The table below lists the change in volume per atom and distance to the site's neighbours of 6 bismuth-doped crystals, calculated with PBEsol in VASP.

| crystal | crystal structure | defect | change in volume (%) | mean distance to neighbours (Å) |
|---|---|---|---|---|
| ZrTiO4 | I-4m2 | Bi-doped, cell of 30 atoms | 4.50 | 2.20 |
| Ta2NbN3 | P-6 | Bi-doped, cell of 36 atoms | 1.73 | 2.27 |
| Si5Ge2SnC4 | P3m1 | Bi-doped, cell of 36 atoms | 3.83 | 2.49 |
| Si3Ge2C | P3m1 | Bi-doped, cell of 24 atoms | 3.43 | 2.58 |
| Zn4SeS3 | Pmm2 | Bi-doped, cell of 32 atoms | 2.08 | 2.61 |
| Si | R-3m | Bi-doped, +1% biaxial strain in the (111) plane, cell of 32 atoms | 0.77 | 2.64 |

- The change in volume per atom ranges from 0.77 % for Bi-doped Si to 4.50 % for Bi-doped ZrTiO4.
- Sorting the table by change in volume per atom shows the distance to the site's neighbours mostly decreasing as the change in volume per atom increases.
- Compare Bi-doped Si3Ge2C and Bi-doped Ta2NbN3. The change in volume per atom of Bi-doped Si3Ge2C (3.43 %) is larger than that of Bi-doped Ta2NbN3 (1.73 %), but the distance to the site's neighbours of Bi-doped Si3Ge2C (2.58 Å) is larger than that of Bi-doped Ta2NbN3 (2.27 Å).